Below are calculated values of the minimum direct gap, electron affinity and ionisation energy for 7 films with (100) faces, obtained with rVV10 in VASP. Each structure was first relaxed with r2SCAN, and these calculations started from the result.

```
crystal	crystal structure	film	minimum direct gap (eV)	electron affinity (eV)	ionisation energy (eV)
SrBrF(100)	P4/nmm	10.4 Å	3.9	1.951	5.84
Si3Sn(100)	Pmn2_1	4.0 Å, H-capped	2.0	3.126	5.14
Zn3TeSeS(100)	Imm2	6.1 Å	1.4	3.967	5.32
AlGa2Sb3(100)	Imm2	4.3 Å	1.3	3.968	4.97
Ag3PSe4(100)	Pmn2_1	15.7 Å	0.9	4.611	5.39
YSc4N5(100)	C2/m	18.6 Å	0.4	3.732	4.08
Ba2SnPbO6(100)	I4/m	11.8 Å	0.3	5.814	6.05
```

The largest electron affinity in the table belongs to Ba2SnPbO6(100), at 5.814 eV, while SrBrF(100) has the smallest, at 1.951 eV. On the whole, crystals with a larger electron affinity tend to have a smaller minimum direct gap, although the trend is not without exceptions. AlGa2Sb3(100) and YSc4N5(100) run against this tendency. Although the electron affinity of AlGa2Sb3(100) is larger, 3.968 eV as against 3.732 eV, its minimum direct gap (1.3 eV) is larger than that of YSc4N5(100) (0.4 eV).